### Hydrogen interstitials: defect formation energy and density of states near the Fermi level

For 6 hydrogen interstitials, defect formation energy and density of states near the Fermi level as calculated with r2SCAN using VASP 6.6.1.

```
crystal    crystal structure                            defect  defect formation energy (eV)  DOS within 0.4 eV of the Fermi level (states/eV per atom)
Zr2Fe                 I4/mcm  H interstitial, cell of 25 atoms                          -0.4                                                        1.0
Ga3In5Ir4              P-43m  H interstitial, cell of 49 atoms                           0.3                                                        0.4
Li                       bcc  H interstitial, cell of 55 atoms                          -0.6                                                        0.4
Al                  P6_3/mmc  H interstitial, cell of 49 atoms                           0.8                                                        0.3
Re2C                P6_3/mmc  H interstitial, cell of 25 atoms                           0.7                                                        0.2
Si4GeC2                  R3m  H interstitial, cell of 43 atoms                           0.5                                                        0.1
```

Where defect formation energy is higher, density of states near the Fermi level is mostly lower. The H interstitial in Al and the H interstitial in Si4GeC2 go against this. The H interstitial in Al has the higher defect formation energy (0.8 eV against 0.5 eV) but a higher density of states near the Fermi level (0.3 states/eV per atom against 0.1 states/eV per atom).